# Films with (11-20) faces that contain lead: work function, surface energy, band gap and density of states near the Fermi level

Calculations with PBE, run in the unnamed code, supplied the work function, surface energy, band gap and density of states near the Fermi level of the 7 films with (11-20) faces that contain lead collected in the table below.

<table>
<tr><th>crystal</th><th>crystal structure</th><th>film</th><th>work function (eV)</th><th>surface energy (J/m²)</th><th>band gap (eV)</th><th>DOS within 0.2 eV of the Fermi level (states/eV per atom)</th></tr>
<tr><td>Ge2PbC(11-20)</td><td>P-6m2</td><td>3.9 Å</td><td>4.30</td><td>0.70</td><td>0.000</td><td>0.6</td></tr>
<tr><td>SiGe2Pb(11-20)</td><td>P3m1</td><td>10.6 Å</td><td>4.18</td><td>0.56</td><td>0.000</td><td>0.3</td></tr>
<tr><td>Ge2SnPb3C2(11-20)</td><td>P3m1</td><td>10.3 Å</td><td>4.27</td><td>0.44</td><td>0.000</td><td>0.3</td></tr>
<tr><td>GaHg2PtPb2(11-20)</td><td>R-3m</td><td>9.5 Å</td><td>4.13</td><td>0.41</td><td>0.000</td><td>0.4</td></tr>
<tr><td>Si5Pb3(11-20)</td><td>R3m</td><td>6.4 Å</td><td>4.28</td><td>0.38</td><td>0.000</td><td>0.2</td></tr>
<tr><td>GePb3C2(11-20)</td><td>P3m1</td><td>6.0 Å</td><td>3.59</td><td>−0.24</td><td>0.000</td><td>0.3</td></tr>
<tr><td>GePb4C3(11-20)</td><td>P3m1</td><td>5.9 Å</td><td>3.52</td><td>−0.50</td><td>0.000</td><td>0.4</td></tr>
</table>

There is a general trend linking the two properties. Crystals whose work function is larger mostly have a surface energy that is higher too. Not every crystal follows suit. Although Si5Pb3(11-20) exceeds SiGe2Pb(11-20) in work function, with 4.28 eV against 4.18 eV, its surface energy of 0.38 J/m² is lower than that of SiGe2Pb(11-20), which is 0.56 J/m².